I ran MS2 calculations in GPAW for 7 crystals of two elements. The table gives their densities of states near the Fermi level. The geometries come from an earlier relaxation with LDA. That is not the method behind the values here. Unlike the other columns, the mean atomic mass is fixed by the formula.

| crystal | mean atomic mass (u) | DOS within 0.2 eV of the Fermi level (states/eV per atom) |
|---|---|---|
| Hf2Ta3 (C2/m) | 180.0 | 1.296 |
| TiSi (Pnma) | 38.0 | 0.253 |
| CuH2 (rutile) | 21.9 | 0.168 |
| HfC (rock salt) | 95.3 | 0.131 |
| Ge3C (P3m1) | 57.5 | 0.116 |
| Ag2F (CdI2 type) | 78.2 | 0.115 |
| NbAs2 (C2/m) | 80.9 | 0.085 |

Sorting by density of states near the Fermi level doesn't bring the mean atomic mass into any clear order.